### Calculated formation energy and density of states near the Fermi level for crystals of space group P4mm

Using VASP and the rev-vdW-DF2 method, we computed the formation energy and density of states near the Fermi level for 11 crystals of space group P4mm, and the table gathers them in one place. One column is different in kind: the mean atomic mass is simply worked out from the formula of each crystal.

| crystal | formation energy (eV/atom) | mean atomic mass (u) | DOS within 0.2 eV of the Fermi level (states/eV per atom) |
|---|---|---|---|
| CaZnSn2S4 | −0.840 | 58.89 | 0.2 |
| CuSn3O4 | −1.213 | 60.46 | 0.2 |
| Mg2Hg2Te2SeS | −0.536 | 102.00 | 0.3 |
| CdCu2PbO4 | −0.711 | 63.84 | 0.3 |
| Al2CuAg | −0.033 | 56.34 | 0.3 |
| Hg3SnTeSe3 | −0.162 | 135.62 | 0.4 |
| Au2Rh2CS | 0.657 | 107.31 | 0.4 |
| GeSnCl2O2 | −1.123 | 49.04 | 0.5 |
| W4PBr | 0.099 | 141.04 | 0.7 |
| CoPS3 | −0.025 | 37.22 | 0.7 |
| W4PCl | 0.055 | 133.63 | 0.7 |

Crystals with a higher density of states near the Fermi level tend to have a higher formation energy as well. Compare GeSnCl2O2 and Al2CuAg: the density of states near the Fermi level is higher for GeSnCl2O2 (0.5 states/eV per atom, against 0.3 states/eV per atom), while the formation energy is lower (−1.123 eV/atom, against −0.033 eV/atom). No crystal here exceeds Au2Rh2CS in formation energy, which reaches 0.657 eV/atom, and none falls below CuSn3O4, at −1.213 eV/atom.